### Computed minimum direct gaps of some crystals that contain copper

The table collects calculated minimum direct gaps for 13 crystals that contain copper. The method was HSE06, and the unnamed program. All structures had first been relaxed with r2SCAN, and the calculations were then done on them. The mean atomic mass follows from the formula of each crystal and is not among the calculated results.

```
crystal           mean atomic mass (u)  minimum direct gap (eV)
YCuO2 (P6_3/mmc)                    46                    4.057
CuAsS2 (Pnma)                       51                    1.121
CuBC4N4 (P-43m)                     18                    4.987
CuBiS2 (Pnma)                       84                    1.466
Ti2AlCuO6 (R3)                      28                    2.247
ZnCu2SiS4 (I-4)                     44                    2.988
GaCuHg2S4 (I-4)                     83                    0.979
CuCNO (Cm)                          26                    4.335
GaCuHg2Te4 (I-4)                   131                    0.544
CuPN2 (I-42d)                       31                    3.659
CaCuN (P6_3/mmc)                    39                    0.654
Al2CuAgTe4 (I-4)                    92                    2.074
GaCuHg2Se4 (I-4)                   106                    0.442
```

Crystals with a higher mean atomic mass mostly have a smaller minimum direct gap. The tendency has exceptions. One is Al2CuAgTe4, which has a higher mean atomic mass than CaCuN (92 u against 39 u) but a minimum direct gap of 2.074 eV, larger than the 0.654 eV of CaCuN.

The comparison of YCuO2 with Ti2AlCuO6 provides a further case. For YCuO2 the mean atomic mass is 46 u, which is higher than the 28 u found for Ti2AlCuO6, and yet the minimum direct gap of YCuO2, at 4.057 eV, is larger than that of Ti2AlCuO6, at 2.247 eV. In the series GaCuHg2S4 0.979 eV, GaCuHg2Se4 0.442 eV, GaCuHg2Te4 0.544 eV, only one element changes, moving down its group, but the minimum direct gap neither rises nor falls all the way. The 3 crystals that contain gallium have a mean minimum direct gap of 0.655 eV, the others one of 2.759 eV.